We calculated the lattice parameter b and lattice parameter a of 8 crystals of space group C222 that contain oxygen with PET-OMAD-S, using UPET, and collect the results here. Only the mean atomic mass is not a calculated result. It is obtained from the chemical formula.

| crystal | b (Å) | a (Å) | mean atomic mass (u) |
|---|---|---|---|
| TiSi2O6 | 9.43 | 5.1552 | 22.23 |
| Si2GeO6 | 9.05 | 5.1425 | 24.98 |
| ZrSi2O6 | 9.91 | 5.1736 | 27.04 |
| Ti2GeO6 | 9.67 | 5.6629 | 29.37 |
| HfSi2O6 | 9.84 | 5.1789 | 36.74 |
| ZrHfSi2O8 | 9.83 | 5.2486 | 37.82 |
| Ge2SnO6 | 9.77 | 5.5020 | 40.00 |
| TaNb3O8 | 8.75 | 5.6958 | 48.97 |

In this table, TaNb3O8 has the largest lattice parameter a, at 5.6958 Å, and Si2GeO6 the smallest, at 5.1425 Å. The mean atomic mass and the lattice parameter a tend to move in the same direction here, so crystals with a higher mean atomic mass generally have a larger lattice parameter a. Compare ZrHfSi2O8 and Ti2GeO6. The mean atomic mass is higher for ZrHfSi2O8 (37.82 u against 29.37 u), but the lattice parameter a of ZrHfSi2O8 is smaller (5.2486 Å against 5.6629 Å), contrary to the trend. Along TiSi2O6 5.1552 Å, ZrSi2O6 5.1736 Å, HfSi2O6 5.1789 Å, where one element moves down its group and the rest stays the same, the lattice parameter a goes up at every step.